Computed values of the mean nearest-neighbour distance and maximum zone-centre phonon frequency without LO shift are given for 6 crystals of space group P3m1. We used r2SCAN within VASP. The mean atomic mass follows from the composition. It is not an output of the calculations.

| crystal | mean atomic mass (u) | mean nearest-neighbour distance (Å) | max. phonon at Γ, no LO shift (cm⁻¹) |
|---|---|---|---|
| CdPb2Te2Se | 143.50 | 2.91 | 144.6 |
| HgCdSe2 | 117.74 | 2.67 | 180.0 |
| NbGe2B | 62.24 | 2.27 | 538.5 |
| AlIn2AsN2 | 59.93 | 2.12 | 629.1 |
| YScBN3 | 31.12 | 2.15 | 727.3 |
| MgSiP2 | 28.58 | 2.27 | 573.4 |

The mean nearest-neighbour distance reaches its maximum of 2.91 Å for CdPb2Te2Se. Its minimum, 2.12 Å, belongs to AlIn2AsN2. In most cases, the crystals with a higher maximum zone-centre phonon frequency without LO shift have a smaller mean nearest-neighbour distance. The trend does not hold for YScBN3 and AlIn2AsN2. YScBN3 has a maximum zone-centre phonon frequency without LO shift of 727.3 cm⁻¹, which is higher than the 629.1 cm⁻¹ of AlIn2AsN2. Its mean nearest-neighbour distance of 2.15 Å is still larger than the 2.12 Å of AlIn2AsN2.